This table summarizes volume per atom and band gap of 9 crystals of space group C2/c, as computed at the PBEsol level with the unnamed code. No calculation enters the mean atomic mass, which is fixed by the formula.

| crystal | volume per atom (Å³) | mean atomic mass (u) | band gap (eV) |
|---|---|---|---|
| NaMgBO3 | 10.0 | 17.68 | 3.7 |
| NaMgAlO3 | 11.3 | 20.38 | 2.5 |
| NaMgGaO3 | 11.7 | 27.50 | 2.2 |
| Sc3GaN4 | 10.8 | 32.58 | 0.6 |
| Cr2F5 | 12.6 | 28.43 | 0.3 |
| Pt4B3 | 11.7 | 116.11 | 0.0 |
| AuPt2 | 15.7 | 195.71 | 0.0 |
| Ag2Au | 16.7 | 137.57 | 0.0 |
| Pd4B3 | 11.0 | 65.44 | 0.0 |

A higher mean atomic mass mostly goes with a smaller band gap, though not in every case. For Sc3GaN4 and Cr2F5, the trend is reversed: 32.58 u against 28.43 u in mean atomic mass, but 0.6 eV against 0.3 eV in band gap, so the band gap of Sc3GaN4 is larger.